# Crystals that contain nitrogen, density and minimum direct gap from calculation

The table lists the density and minimum direct gap of 8 crystals that contain nitrogen, calculated with LAK in VASP 6.6.1. Mean atomic masses are derived from the formulae and do not result from the calculations.

```
crystal,structure,density (g/cm³),mean atomic mass (u),minimum direct gap (eV)
GaAl3N4,P3m1,3.973,25.8,4.2
GaBPN,Pmc2_1,4.306,31.4,1.1
Sc2GaN3,P-3m1,5.077,33.6,2.6
KSeCN,Pbcm,2.684,36.0,4.2
InAlN2,Pmc2_1,5.398,42.5,2.0
LuScIn2N4,Cm,8.149,63.2,1.9
Ca2AuN,Heusler,6.198,72.8,0.8
Sr3BiN,Pm-3m,5.467,97.2,0.4
```

In most cases the mean atomic mass is lower where the minimum direct gap is larger. Compared with GaBPN, KSeCN has a larger minimum direct gap (4.2 eV against 1.1 eV), while its mean atomic mass is higher (36.0 u against 31.4 u).